The outward shift of the neighbours and maximum shift of a host atom of point defects in crystals that contain copper

Calculated values of the outward shift of the neighbours and maximum shift of a host atom are given below for 11 point defects in crystals that contain copper. They were obtained with EAM, using LAMMPS.

| crystal | crystal structure | defect | mean outward shift of neighbours (Å) | max. shift of a host atom (Å) |
|---|---|---|---|---|
| NiCu2 | Immm | Ni vacancy, cell of 26 atoms | 0.0 | 0.034 |
| Al9CuAg2 | P4/mmm | Al vacancy (site 3 of 4), cell of 23 atoms | -0.1 | 0.157 |
| Al6CuPt | P4/mmm | Cu vacancy, cell of 31 atoms | 0.0 | 0.102 |
| Ni2Cu | CdI2 type | Ni-on-Cu antisite, cell of 27 atoms | 0.0 | 0.012 |
| CoNiCu | P3m1 | Co vacancy, cell of 26 atoms | 0.0 | 0.049 |
| TaAl10Cu | R-3 | Al vacancy (next to 9 Al and 3 Cu), cell of 35 atoms | -0.1 | 0.151 |
| AlCuPt2 | Pmmm | Al vacancy, +1% biaxial strain in the (100) plane, cell of 31 atoms | -0.1 | 0.183 |
| Al2Cu | I4/mcm | Al-on-Cu antisite, cell of 24 atoms | 0.1 | 0.078 |
| Ta2Cu3Ag | P3m1 | Ag-on-Ta antisite (next to 6 Cu and 6 Ta), cell of 24 atoms | 0.0 | 0.055 |
| Cu2AgPd | P4/mmm | Cu vacancy, cell of 31 atoms | 0.0 | 0.128 |
| Al7Cu | C2/m | Al vacancy (site 4 of 4), cell of 31 atoms | -0.1 | 0.106 |

The largest maximum shift of a host atom in the table is found for the Al vacancy in AlCuPt2 (0.183 Å), and the smallest maximum shift of a host atom for the Ni-on-Cu antisite in Ni2Cu (0.012 Å). As a rule, though not without exceptions, the crystals with the larger outward shifts of the neighbours are those with the smaller maximum shifts of a host atom. Comparison of the Al-on-Cu antisite in Al2Cu with the Ni-on-Cu antisite in Ni2Cu shows a departure from this pattern. The outward shift of the neighbours of the Al-on-Cu antisite in Al2Cu is larger (0.1 Å compared with 0.0 Å), whereas its maximum shift of a host atom is larger (0.078 Å compared with 0.012 Å).